Calculated density and volume per atom across crystals that contain silicon

For 13 crystals that contain silicon, we calculated density and volume per atom with PBE as implemented in the unnamed code, and the results are collected below. The mean atomic mass simply comes from the formula and is not an output of the calculations.

```
crystal,structure,density (g/cm³),volume per atom (Å³),mean atomic mass (u)
FeCoSi4,R-3m,4.861,12.93,38
CoNi2Si6,I4/mmm,4.853,13.11,38
Ni3Pd2PtIr2Si4,Pm,11.274,13.27,90
Ni4PdSi10,Immm,4.905,14.04,41
CoMoSi4,P4/mmm,5.193,14.24,45
NiCuSi4,R-3m,4.544,14.29,39
CoPtSiGe,Pm,10.249,14.37,89
Pd4Si3Ge,R3,8.077,14.97,73
PdSi,Pnma,7.421,15.05,67
Ti5Ta3Si8,Pmm2,6.902,15.14,63
SiGeSn3C3,R3m,5.852,17.48,62
ZnSiP2,P-4m2,3.344,19.29,39
Si3Ge4Sn,P-4m2,4.317,23.73,62
```

On the whole, the mean atomic mass follows the density: a crystal with a higher density usually has a higher mean atomic mass. The tendency does not hold for FeCoSi4 compared with Si3Ge4Sn. Although the density of FeCoSi4 is higher, at 4.861 g/cm³ against 4.317 g/cm³, its mean atomic mass of 38 u is lower than the 62 u of Si3Ge4Sn.

Si3Ge4Sn has heavier atoms than FeCoSi4, yet it is less dense. That is because its atoms take up more room: 23.73 Å³ per atom compared with 12.93 Å³. Among the crystals that contain palladium, 4 in number, the mean density is 7.919 g/cm³. For the other crystals it is 5.568 g/cm³.

Measured volumes are usually slightly smaller than those from PBE. The densities here are therefore likely slightly too low. Calculations of this kind don't tell us whether all of these crystals can be made. Some of them exist only on paper.